**Calculated elastic constant C12 and shear modulus for crystals that contain lead**

This page collects 10 crystals that contain lead together with their elastic constant C12 and shear modulus, which we calculated with LDA using CP2K 2026.2. The mean atomic mass is included for reference and is fixed by the formula, not by any calculation.

| crystal | mean atomic mass (u) | C12 (GPa) | shear modulus (GPa) |
|---|---|---|---|
| Si3PbC4 (P3m1) | 42 | 99.8 | 150.2 |
| SiPbC2 (P3m1) | 65 | 90.4 | 115.7 |
| CdPbTeSe (R3m) | 132 | 42.1 | 25.0 |
| PbO (P4/nmm) | 112 | 42.0 | 20.0 |
| CdPb2Te2S (P-3m1) | 136 | 40.5 | 24.5 |
| Pb6SeS5 (P-3m1) | 124 | 32.0 | 36.1 |
| Pb2TeS (R-3m) | 144 | 28.9 | 33.1 |
| Sc3PbB (Pm-3m) | 71 | 28.5 | 74.7 |
| Ge5Pb (I-4m2) | 95 | 26.1 | 39.9 |
| ZnPbTe2 (P6_3mc) | 132 | 22.7 | 11.3 |

As a rule of thumb for this table, a higher shear modulus goes along with a lower mean atomic mass, though not in every case. One exception to this is Pb2TeS, which has a higher shear modulus than PbO (33.1 GPa against 20.0 GPa), yet its mean atomic mass of 144 u is higher than the 112 u of PbO. Taken as a group, the 4 crystals that contain tellurium have a mean shear modulus of 23.5 GPa, the others one of 72.8 GPa.